Values of effective electron mass and band gap were calculated for 8 crystals that contain aluminium using PBE in SIESTA 5.4.2 and are tabulated here. All structures had previously been relaxed with r2SCAN. Mean atomic masses are taken from the chemical formulas, not from the calculations.

\begin{tabular}{lrrrr}
\hline
crystal & structure & electron mass (mₑ) & mean atomic mass (u) & band gap (eV) \\
\hline
AlInO3 & R-3c & 0.296 & 38 & 2.245 \\
Sc2AlInSi4O14 & C2 & 0.871 & 26 & 3.917 \\
AlBiO3 & P6\_3/mmc & 0.264 & 57 & 1.387 \\
ScAl2BiO6 & P-3m1 & 0.447 & 40 & 2.088 \\
La3AlO6 & Cm & 0.695 & 54 & 3.065 \\
Y2AlInO6 & R3 & 0.439 & 42 & 3.805 \\
GaAlN2 & P3m1 & 0.267 & 31 & 2.719 \\
AlIn3O6 & R3 & 0.206 & 47 & 1.767 \\
\hline
\end{tabular}

Ranked by effective electron mass, the crystals largely follow the same ranking in band gap, but the match is not exact. One exception is ScAl2BiO6 compared with GaAlN2. Its effective electron mass of 0.447 mₑ exceeds the 0.267 mₑ of GaAlN2, while its band gap of 2.088 eV is smaller than the 2.719 eV of GaAlN2. At 0.871 mₑ, the effective electron mass of Sc2AlInSi4O14 is the largest in the set. The effective electron mass of AlIn3O6, 0.206 mₑ, is the smallest.

Band gaps calculated with PBE are usually smaller than measured ones.